### Crystals of space group R-3m that contain tellurium: density and volume per atom

Given: the density and volume per atom of 8 crystals of space group R-3m that contain tellurium, as calculated with rev-vdW-DF2 in Quantum ESPRESSO 7.5. The mean atomic mass follows directly from the formula and is not a calculated value.

```
crystal   density (g/cm³)  mean atomic mass (u)  volume per atom (Å³)
Sb2Te3               6.37                125.26                 32.64
InTe                 5.51                121.21                 36.52
PbBi2Te4             7.77                162.22                 34.68
GaTe                 5.34                 98.66                 30.67
Zr3Te4               6.58                112.01                 28.27
SnSb2Te4             6.35                124.66                 32.59
AlTe                 4.05                 77.29                 31.67
BTe                  5.50                 69.20                 20.88
```

Where the mean atomic mass is higher, the volume per atom tends to be larger as well. Compare Sb2Te3 and InTe: Sb2Te3 has the higher mean atomic mass (125.26 u, 121.21 u), but the smaller volume per atom (32.64 Å³, 36.52 Å³). Across BTe 20.88 Å³, AlTe 31.67 Å³, GaTe 30.67 Å³, InTe 36.52 Å³, where one element moves down its group, the volume per atom shows no steady trend.